## Calculated density and mean nearest-neighbour distance of crystals of space group Pmm2

The table lists the density and mean nearest-neighbour distance of 11 crystals of space group Pmm2, calculated with PET-OMat-S in UPET 0.3.1. The mean atomic mass is not a calculated result. It follows from the formula.

\begin{tabular}{lrrr}
\hline
crystal & mean atomic mass (u) & density (g/cm³) & mean nearest-neighbour distance (Å) \\
\hline
FeNiPt2 & 126.2 & 15.19 & 2.6483 \\
AgAu2Sn & 155.1 & 13.13 & 2.9593 \\
Ni3Au3Sn2 & 125.6 & 12.70 & 2.6869 \\
CoCu2Ag & 73.5 & 9.23 & 2.5687 \\
MnFe2Ni3Pd2 & 69.4 & 9.05 & 2.5257 \\
YZr2Hf & 112.5 & 7.50 & 3.1981 \\
Sr2ZrHfO6 & 54.1 & 6.24 & 2.1952 \\
NbNiSi2 & 51.9 & 6.12 & 2.4164 \\
ZrHfGe2O6 & 51.1 & 5.98 & 2.0606 \\
Al2In2Sb3As & 90.5 & 4.79 & 2.6853 \\
ZrSiGe2O6 & 36.1 & 4.68 & 1.8668 \\
\hline
\end{tabular}

Of all entries, YZr2Hf reaches the largest mean nearest-neighbour distance with 3.1981 Å, while ZrSiGe2O6 stays at 1.8668 Å, the smallest value listed. Sorting by mean nearest-neighbour distance roughly sorts by mean atomic mass too: a larger mean nearest-neighbour distance mostly goes with a higher mean atomic mass. The tendency does not hold for YZr2Hf and FeNiPt2. With a mean nearest-neighbour distance of 3.1981 Å against 2.6483 Å, YZr2Hf still has a mean atomic mass of 112.5 u, which is lower than the 126.2 u of FeNiPt2.